The table below gives the work function, density of states near the Fermi level and surface energy of 12 films that contain platinum. I calculated all values with PBEsol in VASP.

| crystal | crystal structure | film | work function (eV) | DOS within 0.2 eV of the Fermi level (states/eV per atom) | surface energy (J/m²) |
|---|---|---|---|---|---|
| Ni6Pt(100) | C2/m | 5.0 Å | 4.7 | 1.8 | 2.71 |
| PtIr(11-20) | R-3m | 5.5 Å | 5.4 | 1.8 | 2.73 |
| Fe3Ni2Pt(100) | Cmmm | 3.6 Å | 4.8 | 0.9 | 2.57 |
| CoCu5Pt(010) | Cm | 5.2 Å | 4.7 | 0.7 | 2.00 |
| Ba2SrPt3Sb3(10-10) | R32 | 9.1 Å | 3.4 | 0.5 | 0.77 |
| PtBi(11-20) | NiAs type | 8.7 Å | 4.3 | 0.5 | 0.79 |
| Cu2Pt(010) | P2_1/m | 6.8 Å | 4.7 | 0.5 | 2.05 |
| HfPtSi2(010) | Pmn2_1 | 5.7 Å | 4.5 | 0.5 | 1.75 |
| PdPtGe2(100) | Pmn2_1 | 9.1 Å | 4.8 | 0.5 | 1.43 |
| PtPb(10-10) | NiAs type | 11.2 Å | 4.1 | 0.5 | 0.75 |
| PdPtSiGe(100) | Pmn2_1 | 5.3 Å | 4.7 | 0.5 | 1.49 |
| PtAs2(001) | C2/m | 11.0 Å | 4.7 | 0.4 | 0.82 |

The table shows a general trend of higher surface energies in crystals with higher densities of states near the Fermi level. Compared with PtAs2(001), PtPb(10-10) has a higher density of states near the Fermi level, 0.5 states/eV per atom against 0.4 states/eV per atom. Its surface energy, however, is lower: 0.75 J/m² for PtPb(10-10) and 0.82 J/m² for PtAs2(001). Of the crystals in the table, PtIr(11-20) has the highest surface energy (2.73 J/m²) and PtPb(10-10) the lowest (0.75 J/m²).